# Calculated outward shift of the neighbours and maximum shift of a host atom of iodine vacancies in crystals that contain iodine

This section treats 10 iodine vacancies in crystals that contain iodine. The table gives their outward shift of the neighbours and maximum shift of a host atom, each computed with PET-OMat-S in UPET.

<table>
<tr><th>crystal</th><th>crystal structure</th><th>defect</th><th>mean outward shift of neighbours (Å)</th><th>max. shift of a host atom (Å)</th></tr>
<tr><td>SrLi4Se2I2</td><td>P4/mmm</td><td>I vacancy (4-fold site), cell of 35 atoms</td><td>0.1</td><td>0.28</td></tr>
<tr><td>LaCI</td><td>–</td><td>I vacancy, sheet, cell of 23 atoms</td><td>0.1</td><td>0.18</td></tr>
<tr><td>Mg2AlIN2</td><td>I-4m2</td><td>I vacancy, cell of 29 atoms</td><td>−0.2</td><td>0.34</td></tr>
<tr><td>AgI</td><td>I-4m2</td><td>I vacancy, +3% biaxial strain in the (001) plane, cell of 31 atoms</td><td>0.7</td><td>0.72</td></tr>
<tr><td>YCI</td><td>–</td><td>I vacancy, sheet, cell of 23 atoms</td><td>0.1</td><td>0.15</td></tr>
<tr><td>CsGeI3</td><td>R3m</td><td>I vacancy, cell of 44 atoms</td><td>0.2</td><td>0.49</td></tr>
<tr><td>Li4I2O</td><td>–</td><td>I vacancy, sheet, cell of 27 atoms</td><td>0.0</td><td>0.05</td></tr>
<tr><td>Zn2PI</td><td>–</td><td>I vacancy, sheet, cell of 35 atoms</td><td>−0.6</td><td>0.77</td></tr>
<tr><td>CsI</td><td>CsCl type</td><td>I vacancy, cell of 31 atoms</td><td>0.1</td><td>0.21</td></tr>
<tr><td>TlI</td><td>rock salt</td><td>I vacancy, cell of 31 atoms</td><td>0.2</td><td>0.17</td></tr>
</table>

We find no clear connection between the maximum shift of a host atom and the outward shift of the neighbours of these crystals.